Calculated volume per atom and band gap of crystals that contain bromine

For 6 crystals that contain bromine we calculated the volume per atom and band gap with revPBE, using SIESTA, and collected the results in the table below. The mean atomic mass is included for reference. It follows from the formula and involves no calculation of the crystal.

<table>
<tr><th>crystal</th><th>structure</th><th>volume per atom (Å³)</th><th>band gap (eV)</th><th>mean atomic mass (u)</th></tr>
<tr><td>CdBiS2Br</td><td>C2/m</td><td>27.341</td><td>1.7</td><td>93.08</td></tr>
<tr><td>Na2YAuBr6</td><td>Fm-3m</td><td>35.398</td><td>1.9</td><td>81.13</td></tr>
<tr><td>CoNiPBr</td><td>P3m1</td><td>18.701</td><td>0.0</td><td>57.13</td></tr>
<tr><td>LiCrAsBr</td><td>P3m1</td><td>20.498</td><td>0.5</td><td>53.44</td></tr>
<tr><td>NaBr</td><td>CsCl type</td><td>27.436</td><td>3.1</td><td>51.45</td></tr>
<tr><td>NaBr</td><td>P6_3/mmc</td><td>35.404</td><td>4.2</td><td>51.45</td></tr>
</table>

As a rule, the volume per atom is larger where the band gap is larger. This is a tendency, not a strict law. Compare NaBr (CsCl type) with Na2YAuBr6. Although NaBr (CsCl type) has the larger band gap (3.1 eV, against 1.9 eV), its volume per atom of 27.436 Å³ is smaller than the 35.398 Å³ of Na2YAuBr6. The largest volume per atom here is that of NaBr (P6_3/mmc), 35.404 Å³, and the smallest is that of CoNiPBr, 18.701 Å³. If you separate the 3 crystals that contain sodium from the others, their mean volume per atom is 32.746 Å³, against 22.180 Å³ for the remainder.

Keep in mind that revPBE usually overestimates volumes slightly. The densities are therefore a little too low. Calculations of this kind do not tell us whether all of these crystals can actually be made. Some of them exist only on paper.